Calculated bulk modulus, Young's modulus and volume per atom across crystals of space group C2/m that contain carbon

We calculated the bulk modulus, Young's modulus and volume per atom of 13 crystals of space group C2/m that contain carbon. The method was SevenNet-0, and the program was SevenNet. The results fill the table below.

```
crystal     bulk modulus (GPa)  Young's modulus (GPa)  volume per atom (Å³)
Ta5MoC6                 317.54                    293                  11.1
TiTa5C6                 298.61                    337                  11.1
Hf2TaWC4                290.09                    292                  11.6
Hf2NbWC4                288.64                    296                  11.7
Hf2VWC4                 284.28                    263                  11.1
Ti6CN5                  281.26                    388                   9.7
Zr4Hf2C3N3              240.84                    322                  12.5
Zr4CN3                  238.27                    290                  12.5
Ti5SnC6                 235.09                    322                  10.8
Hf6C5                   207.55                    284                  13.8
Nb4SiCN2                167.20                    173                  13.3
Zr6Al2CO                134.55                    121                  17.7
SrZrC4                   98.43                     81                  14.3
```

In most cases, the crystal with the higher Young's modulus has the smaller volume per atom. Zr4Hf2C3N3 and Hf2VWC4 go against the trend. The Young's modulus is 322 GPa for Zr4Hf2C3N3 and 263 GPa for Hf2VWC4. But the volume per atom is 12.5 Å³ for Zr4Hf2C3N3 and 11.1 Å³ for Hf2VWC4, so it is larger for Zr4Hf2C3N3. Look at Hf2VWC4 11.1 Å³, Hf2NbWC4 11.7 Å³, Hf2TaWC4 11.6 Å³. Only one element changes, down a single group, yet the volume per atom changes direction along the way. The volume per atom ranges from 9.7 Å³ for Ti6CN5 up to 17.7 Å³ for Zr6Al2CO.